How crystals that contain germanium compare in band gaps

For 7 crystals that contain germanium, we calculate the band gaps with PBE, running the calculations in CP2K 2026.2, and collect the results in the table below. Before these calculations, r2SCAN relaxes the crystal structures. The mean atomic mass is simple arithmetic on the formula, not an output of the calculations.

```
crystal       structure  band gap (eV)  mean atomic mass (u)
ScGeSbTe2Se2      I-4m2            0.0                 93.21
Pd6Si2Ge          P-62m            0.0                 85.26
Ta2W2Si7Ge         Imm2            0.0                 83.23
Tl6SiGeF14         Cmmm            3.5                 72.41
HfGeSn2O8          Pmmm            1.2                 51.38
ZrHfGe2O8          C222            2.9                 45.25
Si3GeO8              P3            4.7                 23.74
```

Where the band gap is larger, the mean atomic mass tends to be lower. Compare Tl6SiGeF14 with HfGeSn2O8. The band gap is larger for Tl6SiGeF14, 3.5 eV against 1.2 eV, and still the mean atomic mass of Tl6SiGeF14 is higher: 72.41 u against 51.38 u.